### Table of crystals of two elements with their computed minimum direct gaps

What you see in the table are the minimum direct gaps of 8 crystals of two elements, calculated with HSE06 using VASP 6.6.1. The geometry of each crystal comes from an earlier relaxation with r2SCAN. The column with the mean atomic mass needs no calculation at all. You can read it off the formula.

| crystal | minimum direct gap (eV) | mean atomic mass (u) |
|---|---|---|
| Ca2Pb (antifluorite) | 1.171 | 95.79 |
| LuN (rock salt) | 1.623 | 94.49 |
| SnSe2 (Fd-3m) | 1.224 | 92.22 |
| InO (I4/mmm) | 1.627 | 65.41 |
| BaSi2 (P4_332) | 0.386 | 64.50 |
| In2O3 (Ia-3) | 2.572 | 55.53 |
| MgF2 (rutile) | 9.518 | 20.77 |
| MgH2 (Pnma) | 4.455 | 8.77 |

In general, a larger minimum direct gap comes with a lower mean atomic mass in this table, with some exceptions. One pair that breaks the pattern is LuN and BaSi2. The minimum direct gap of LuN is 1.623 eV and that of BaSi2 is 0.386 eV, yet the mean atomic mass of LuN, 94.49 u, is higher than the 64.50 u of BaSi2.